Crystals that contain oxygen and their band gaps

The band gaps of 10 crystals that contain oxygen were computed with PBE in CP2K. The table collects the results. We took the structures from earlier relaxations with PBEsol. The mean atomic mass follows directly from the formula and was not calculated. The calculations say nothing about whether each of these crystals can be made. Some are known only on paper.

| crystal | band gap (eV) | mean atomic mass (u) |
|---|---|---|
| SrZrAl2O6 (P4/mmm) | 1.80 | 33 |
| Sr3Ti2O7 (I4/mmm) | 1.95 | 39 |
| BaHfGe2O7 (Imma) | 2.15 | 52 |
| HfTi3O8 (P2/m) | 1.94 | 38 |
| CaRuPbO4 (I4mm) | 0.00 | 59 |
| Zr4TiO10 (R-3m) | 2.13 | 38 |
| SrSnBi2O6 (Fm-3m) | 0.00 | 72 |
| LuScMn2O6 (P-3m1) | 0.00 | 43 |
| CO2 (Pccn) | 5.88 | 15 |
| BaZrNbPbO6 (P4/nmm) | 0.00 | 62 |

In general, a higher mean atomic mass goes with a smaller band gap, with some exceptions. An exception is BaHfGe2O7. Its mean atomic mass is higher than that of SrZrAl2O6 (52 u against 33 u), but its band gap is larger: 2.15 eV against 1.80 eV.